### Cadmium-doped crystals that contain sulfur: maximum gap near the Fermi level and distance to the site's neighbours

Below are 16 cadmium-doped crystals that contain sulfur. For each, maximum gap near the Fermi level and distance to the site's neighbours were computed with PBEsol in the unnamed plane-wave code.

| crystal | crystal structure | defect | max. gap near the Fermi level (eV) | mean distance to neighbours (Å) |
|---|---|---|---|---|
| CsLaS2 | R-3m | Cd-doped, cell of 28 atoms | 2.2 | 2.787 |
| Li2S | antifluorite | Cd-doped, cell of 48 atoms | 2.8 | 2.688 |
| Sc2S3 | Fddd | Cd-doped, cell of 40 atoms | 0.9 | 2.670 |
| ScTlS2 | P6_3/mmc | Cd-doped, +1% biaxial strain in the (0001) plane, cell of 32 atoms | 0.7 | 2.670 |
| GaInS2 | – | Cd-doped, sheet, cell of 36 atoms | 1.4 | 2.596 |
| Mg2ZnSe2S | Cmc2_1 | Cd-doped, cell of 48 atoms | 2.3 | 2.557 |
| Mg2InCuS4 | I-42m | Cd-doped, cell of 32 atoms | 0.9 | 2.522 |
| Cu2ZnSnS4 | Pmn2_1 | Cd-doped, cell of 32 atoms | 0.6 | 2.505 |
| Cu2SiS3 | Cmc2_1 | Cd-doped, cell of 36 atoms | 0.6 | 2.504 |
| ZnCu2SiS4 | Pmn2_1 | Cd-doped, cell of 32 atoms | 1.3 | 2.500 |
| ZnAg2SiS4 | Pc | Cd-doped, cell of 32 atoms | 1.6 | 2.498 |
| AlGaAg2S4 | I-4 | Cd-doped, cell of 40 atoms | 1.3 | 2.488 |
| ZnGa2S4 | P-42m | Cd-doped, cell of 28 atoms | 1.9 | 2.487 |
| ZnS | P6_3mc | Cd-doped, cell of 48 atoms | 2.0 | 2.470 |
| CuBS2 | I-42d | Cd-doped, cell of 40 atoms | 1.5 | 2.442 |
| Ag3SO4F | P-43m | Cd-doped, cell of 36 atoms | 0.4 | 2.319 |

Cd-doped CsLaS2 has the largest distance to the site's neighbours in the table, 2.787 Å. Cd-doped Ag3SO4F has the smallest distance to the site's neighbours, 2.319 Å. Here the distance to the site's neighbours of a crystal does not help to predict its maximum gap near the Fermi level. In distance to the site's neighbours, Cd-doped Cu2SiS3 and Cd-doped ZnGa2S4 are close, at 2.504 Å and 2.487 Å. In maximum gap near the Fermi level they are far apart, at 0.6 eV and 1.9 eV. Of the crystals, 3 contain silver. Their mean distance to the site's neighbours is 2.435 Å, against 2.569 Å for the others.